For 10 crystals that contain germanium, the band gaps were calculated in CP2K with LDA. The results are tabulated here. The structures used here were first relaxed with rev-vdW-DF2. The column of mean atomic mass comes from the chemical formula alone.

| crystal | band gap (eV) | mean atomic mass (u) |
|---|---|---|
| Mg2GeSnO4 (Cm) | 1.7 | 38.0 |
| GePbS3 (P2_1/c) | 1.6 | 75.2 |
| GeSiC2 (Amm2) | 1.4 | 31.2 |
| ZnGeO2 (C2/m) | 0.8 | 42.5 |
| MgGeSn4O6 (P4mm) | 0.7 | 55.6 |
| GeSnSe2 (Pmc2_1) | 0.5 | 87.3 |
| Mg2CdGeO4 (Cm) | 0.3 | 37.2 |
| GeBi2Sb2Te7 (P3m1) | 0.2 | 135.6 |
| Ge2Sb2Te5 (P-3m1) | 0.2 | 114.1 |
| Si5GeSnC5 (P3m1) | 0.0 | 32.7 |

Across these crystals, the mean atomic mass does not follow the band gap in any clear way.